The table gives maximum atomic spin moment and mean nearest-neighbour distance for 11 crystals of space group P4/mmm that contain nickel, calculated with PBEsol in VASP.

```
crystal	max. spin moment of an atom (μB)	mean nearest-neighbour distance (Å)
ScNi4N5	0.12	1.78
Cs4LiNiBr8	0.33	2.76
AlNi6Au	0.34	2.49
Na5NiSN2	0.48	2.21
Al4Ni15	0.56	2.44
MnAl5Co2Ni2	1.99	2.46
MnAl4Ni3	2.04	2.48
Fe2Co5Ni2Si	2.45	2.38
Fe5Ni4Pt	2.62	2.49
MnFe2Ni9	3.21	2.46
Mn2Ni5Pt	3.24	2.49
```

In these data, mean nearest-neighbour distance does not follow maximum atomic spin moment in any clear way. The maximum atomic spin moment is largest for Mn2Ni5Pt and smallest for ScNi4N5.